Below are the calculated band gap and effective hole mass of 8 crystals that contain scandium. The calculations used PBEsol as implemented in Quantum ESPRESSO. The geometries of the crystals come from an earlier relaxation with PBE.

| crystal | structure | band gap (eV) | hole mass (mₑ) |
|---|---|---|---|
| LaScO3 | P3m1 | 3.4 | 1.87 |
| KScHf2O6 | Amm2 | 3.4 | 1.79 |
| ScBN2 | P3m1 | 2.0 | 1.09 |
| ScAlInN3 | Cm | 1.7 | 0.62 |
| Sc2AlInN4 | P3m1 | 1.6 | 0.60 |
| ScInN2 | Cm | 1.4 | 0.67 |
| Sc2GaInN4 | P3m1 | 1.3 | 0.62 |
| ScN | P6_3/mmc | 0.4 | 0.34 |

There is a general tendency for a larger band gap to go with a larger effective hole mass. A departure from this pattern is seen for ScAlInN3 and ScInN2. Their band gaps are 1.7 eV and 1.4 eV, so ScAlInN3 has the larger band gap, but the effective hole masses are 0.62 mₑ and 0.67 mₑ, so the effective hole mass of ScAlInN3 is smaller.